The following table gives the distance to the site's neighbours and gap between filled and empty levels of 10 phosphorus-doped crystals that contain oxygen, as calculated with PBEsol in the unnamed plane-wave code.

| crystal | crystal structure | defect | mean distance to neighbours (Å) | gap between filled and empty levels (eV) |
|---|---|---|---|---|
| V2O5 | Pmmn | P-doped, cell of 28 atoms | 1.5176 | 0.00 |
| Ca3SnO | Pm-3m | P-doped, cell of 40 atoms | 3.3439 | 0.00 |
| SiO2 | P4_12_12 | P-doped, cell of 48 atoms | 1.5516 | 0.00 |
| Pb3O4 | Pbam | P-doped, cell of 28 atoms | 1.7604 | 0.00 |
| MgZn3O4 | P-4m2 | P-doped, cell of 32 atoms | 2.2385 | 0.00 |
| GeNi2O4 | spinel | P-doped, cell of 56 atoms | 2.0828 | 0.00 |
| Sr3SnO | Pm-3m | P-doped, cell of 35 atoms | 3.5657 | 0.00 |
| Zn2CuAs2O8 | P-1 | P-doped, cell of 26 atoms | 1.5570 | 0.72 |
| MgGeO3 | R-3 | P-doped, cell of 40 atoms | 2.3016 | 0.76 |
| LuAsO4 | I4_1/amd | P-doped, cell of 48 atoms | 1.5550 | 3.88 |

Ordering the crystals by distance to the site's neighbours did not bring their gap between filled and empty levels into any evident pattern.